**The minimum direct gap, ionisation energy and electron affinity of films with (010) faces**

Listed below are 14 films with (010) faces together with their minimum direct gap, ionisation energy and electron affinity, as calculated in VASP 6.6.1 at the r2SCAN level. Structural relaxation was carried out earlier with PBEsol and not repeated for these calculations.

```
crystal             crystal structure                    film  minimum direct gap (eV)  ionisation energy (eV)  electron affinity (eV)
ZrO2(010)                        Pnma                   6.0 Å                    5.509                    7.72                   2.209
V2O5(010)                        Pmmn                  17.3 Å                    1.758                    6.92                   5.616
Si2N2O(010)                    Cmc2_1                   8.3 Å                    3.635                    6.81                   3.284
PbF2(010)                        Pnma                   5.8 Å                    4.890                    6.39                   1.501
PtGeO3(010)                        Cc                   5.9 Å                    0.706                    6.15                   5.488
K3Se2Cl3O7(010)                     –  8 Å, Se at the surface                    2.720                    6.03                   3.325
Al2GaIn3As3P3(010)                 Cm                  12.3 Å                    1.747                    5.46                   4.032
InAlN2(010)                    Pmc2_1                  17.3 Å                    1.570                    5.32                   3.933
Ga2HgSe2(010)                    C2/m                   5.6 Å                    0.993                    5.31                   4.322
In2SbAs(010)                       Cm                  13.4 Å                    0.870                    4.90                   4.035
Sc2GeTe3Se(010)                  Imm2                   8.7 Å                    0.742                    4.51                   4.099
ScAlN2(010)                      Pmmn                  10.9 Å                    1.507                    4.13                   2.627
NbNO(010)                      P2_1/c                  10.0 Å                    1.083                    3.11                   2.026
K2PdO2(010)                      Immm                   7.9 Å                    0.405                    2.19                   1.889
```

For the minimum direct gap, the extremes are ZrO2(010) (5.509 eV) and K2PdO2(010) (0.405 eV), the former being the largest and the latter the smallest. There is a tendency, rather than a strict rule, for a higher ionisation energy to accompany a larger minimum direct gap. One case running against this is PtGeO3(010), whose ionisation energy (6.15 eV) exceeds that of ScAlN2(010) (4.13 eV) while its minimum direct gap (0.706 eV) is smaller than that of ScAlN2(010) (1.507 eV).